The table below lists the elastic constant C13, elastic constant C12, shear modulus and elastic constant C33 of 11 crystals of space group P6_3/mmc, all calculated with PET-OMat-S in UPET.

```
crystal  C13 (GPa)  C12 (GPa)  shear modulus (GPa)  C33 (GPa)
Na3As         5.64      16.11                12.40       48.9
La2Pb        23.11      43.87                18.38       87.3
MgCuP        36.71     110.33                27.29      119.2
ScCr2        99.34     104.25                30.22      194.0
ScTl3C3      44.50      85.18                36.73       99.0
Al2Re       128.75     101.74                56.04      212.6
Ni3Pd       125.98     150.77                60.01      311.5
ScIn3C3      46.97      98.89                62.03      155.0
ZrAs         91.92      75.82                62.60      187.6
Nb2BP       125.98     105.06               137.44      393.9
WN          201.71     261.71               205.50      693.0
```

The shear modulus ranged from 12.40 GPa for Na3As up to 205.50 GPa for WN. A higher elastic constant C33 tended to go with a higher shear modulus in this table. Against this tendency, the shear modulus of ScCr2 (30.22 GPa) was lower than that of ScIn3C3 (62.03 GPa), even though ScCr2 had the higher elastic constant C33 (194.0 GPa against 155.0 GPa).